This covers 10 films with (10-10) faces. For each one the table gives mean nearest-neighbour distance and surface energy, calculated with PET-OMAD-S in UPET 0.3.1.

```
crystal,crystal structure,film,mean nearest-neighbour distance (Å),surface energy (J/m²)
LiAg(10-10),R-3m,4.2 Å,2.695,0.9
GaN(10-10),wurtzite,8.4 Å,1.876,1.7
TaNbC2(10-10),R-3m,3.7 Å,2.087,3.0
CuPtSn2(10-10),P-3m1,14.2 Å,2.625,0.9
K(10-10),P6_3/mmc,16.3 Å,4.619,0.1
TiSiC2(10-10),P6_3mc,11.2 Å,1.906,2.0
Ti2VCN2(10-10),P-3m1,10.4 Å,1.988,3.1
HgSe(10-10),wurtzite,11.3 Å,2.601,0.2
Pb3Te2Se(10-10),P-3m1,15.5 Å,3.007,0.4
Ta2NbC3(10-10),P-3m1,10.8 Å,2.114,3.6
```

The surface energy ranges from 0.1 J/m² for K(10-10) to 3.6 J/m² for Ta2NbC3(10-10). Crystals with a higher surface energy mostly have a smaller mean nearest-neighbour distance. It's a tendency, not a rule. It doesn't hold for every pair. Ta2NbC3(10-10) has a surface energy of 3.6 J/m² and GaN(10-10) one of 1.7 J/m². Still, the mean nearest-neighbour distance of Ta2NbC3(10-10) (2.114 Å) is larger than that of GaN(10-10) (1.876 Å). Another case is LiAg(10-10) against HgSe(10-10). With 0.9 J/m² against 0.2 J/m², LiAg(10-10) has the higher surface energy. Even so, its mean nearest-neighbour distance is larger: 2.695 Å for LiAg(10-10) and 2.601 Å for HgSe(10-10). Group the crystals by whether they contain carbon. The 4 that do have a mean surface energy of 2.9 J/m². The others come to 0.7 J/m².